Results for films with (10-10) faces that contain arsenic, electron affinity, ionisation energy and band gap

For 12 films with (10-10) faces that contain arsenic, electron affinity, ionisation energy and band gap were computed with HSE06@PBE, using GPAW, and are collected below. Before these calculations, all crystal structures had been relaxed with PBEsol.

```
crystal               crystal structure                     film  electron affinity (eV)  ionisation energy (eV)  band gap (eV)
AlAs(10-10)                    wurtzite                    6.9 Å                    3.55                    5.80          2.254
Al6SbAs3P2(10-10)                  P31m                   18.1 Å                    3.57                    5.67          2.101
AlGa3In2As6(10-10)                 P31m                    6.1 Å                    4.16                    5.53          1.368
Al6SbAs5(10-10)                    P31m                   18.3 Å                    3.58                    5.50          1.915
Al3In3SbAs3P2(10-10)               P31m                   12.4 Å                    3.70                    5.43          1.728
Ga3As2P(10-10)                   P6_3mc                   10.2 Å                    3.59                    5.28          1.697
Ga5InAs6(10-10)                    P31m                   18.2 Å                    3.78                    5.23          1.455
GaAs(10-10)                    wurtzite                   13.9 Å                    3.75                    5.22          1.471
Ga3As2N(10-10)                        –   10 Å, N at the surface                    4.70                    5.18          0.484
Ga3Sb2As(10-10)                       –  11 Å, As at the surface                    3.92                    5.03          1.105
Ga3SbAs2(10-10)                       –  10 Å, Sb at the surface                    3.65                    4.41          0.758
Li6SbAs(10-10)                     R-3m                    6.5 Å                    2.60                    3.68          1.081
```

Crystals with a higher ionisation energy tend to have a larger band gap as well, though not in every case. An exception is AlGa3In2As6(10-10) against Ga3As2P(10-10). Its ionisation energy is higher (5.53 eV against 5.28 eV), yet its band gap is smaller (1.368 eV against 1.697 eV). AlAs(10-10) has the largest band gap of the set, 2.254 eV, while the smallest band gap is that of Ga3As2N(10-10), 0.484 eV.